Calculated substitution energy, change in volume per atom and distance to the site's neighbours for point defects in crystals that contain arsenic

We calculated the substitution energy, change in volume per atom and distance to the site's neighbours for 11 point defects in crystals that contain arsenic, using PBEsol in VASP, and collected the results in the table that follows.

| crystal | crystal structure | defect | substitution energy (eV) | change in volume (%) | mean distance to neighbours (Å) |
|---|---|---|---|---|---|
| PbAs2O6 | P-31m | Ti-doped, cell of 27 atoms | -3.92 | -1.7 | 1.96 |
| GaIn2Sb2As | Pmn2_1 | P-doped, cell of 24 atoms | 0.03 | -0.9 | 2.54 |
| InAs | zinc blende | P-doped, cell of 32 atoms | 0.02 | -0.6 | 2.57 |
| TaNb5As3P3 | C2 | S-doped, cell of 36 atoms | -0.27 | -0.1 | 2.54 |
| InNi6As | P4/mmm | Hg-doped, cell of 32 atoms | 1.07 | 0.3 | 2.62 |
| RuAs2 | Pnnm | Se-doped, cell of 24 atoms | 0.20 | 0.4 | 2.48 |
| SrMn2As2 | P-3m1 | Al-doped, cell of 30 atoms | 2.44 | 0.9 | 2.46 |
| AlGa3SbAs3 | Amm2 | Hg-doped, cell of 32 atoms | 1.21 | 0.9 | 2.62 |
| Ga2InAsP2 | Imm2 | Se-doped, cell of 30 atoms | 0.27 | 1.1 | 2.61 |
| Au3AsS3 | R3c | Pb-doped, cell of 28 atoms | -0.09 | 1.1 | 2.73 |
| NbAsO5 | P4/nmm | Mo-doped, cell of 28 atoms | -1.89 | 1.5 | 1.78 |

Mo-doped NbAsO5 comes out with the largest change in volume per atom in the table, 1.5 %, while Ti-doped PbAs2O6 has the smallest, -1.7 %. Knowing the substitution energy of a crystal here doesn't tell you much about its change in volume per atom, since the two aren't related in any obvious way.

All the defects are neutral, with energies taken for atoms exchanged with the pure elements.